Computed maximum zone-centre phonon frequency without LO shift and mean nearest-neighbour distance across crystals that contain antimony

This table holds calculated maximum zone-centre phonon frequency without LO shift and mean nearest-neighbour distance for 7 crystals that contain antimony. The method was MACE-MPA-0, and the program was MACE.

\begin{tabular}{lrrr}
\hline
crystal & structure & max. phonon at Γ, no LO shift (cm⁻¹) & mean nearest-neighbour distance (Å) \\
\hline
In3Ag3SnSb & Pmm2 & 134.6 & 2.98 \\
NaSbO3 & cubic perovskite & 716.5 & 2.15 \\
ScGeSbSe4 & I-4m2 & 168.6 & 2.76 \\
K4NbSbO6 & P3 & 753.0 & 2.21 \\
Mn2FeSb & F-43m & 202.4 & 2.60 \\
Na3Sb & P6\_3/mmc & 188.2 & 3.12 \\
NbCoSb & half-Heusler & 212.1 & 2.58 \\
\hline
\end{tabular}

A higher maximum zone-centre phonon frequency without LO shift usually goes with a smaller mean nearest-neighbour distance in this table. Compare K4NbSbO6 and NaSbO3. K4NbSbO6 has the higher maximum zone-centre phonon frequency without LO shift, 753.0 cm⁻¹ against 716.5 cm⁻¹. Its mean nearest-neighbour distance, 2.21 Å, is still larger than the 2.15 Å of NaSbO3. The mean nearest-neighbour distance is largest for Na3Sb and smallest for NaSbO3. The two values are 3.12 Å and 2.15 Å.